This table gives the shear modulus and volume per atom for 8 crystals of two elements. The values come from calculations with Tersoff, done in LAMMPS 22 Jul 2025.

| crystal | shear modulus (GPa) | volume per atom (Å³) |
|---|---|---|
| SiGe (Pmna) | 55 | 21.270 |
| ZnO (wurtzite) | 48 | 11.792 |
| SiGe (Pmc2_1) | 56 | 21.271 |
| Si9Ge5 (R3m) | 55 | 20.908 |
| Si5Ge7 (Cm) | 56 | 21.491 |
| Si9Ge (I-4) | 53 | 20.274 |
| SiGe (P6_3mc) | 56 | 21.270 |
| SiGe (wurtzite) | 57 | 21.272 |

The shear modulus and the volume per atom tend to rise together. Where the shear modulus is higher, the volume per atom is mostly larger too. SiGe (wurtzite) does not fit the pattern when set beside Si5Ge7. Its shear modulus is higher (57 GPa against 56 GPa). Its volume per atom is smaller (21.272 Å³ against 21.491 Å³). The shear modulus of SiGe (wurtzite) is 57 GPa, the highest in the table. The shear modulus of ZnO is 48 GPa, the lowest.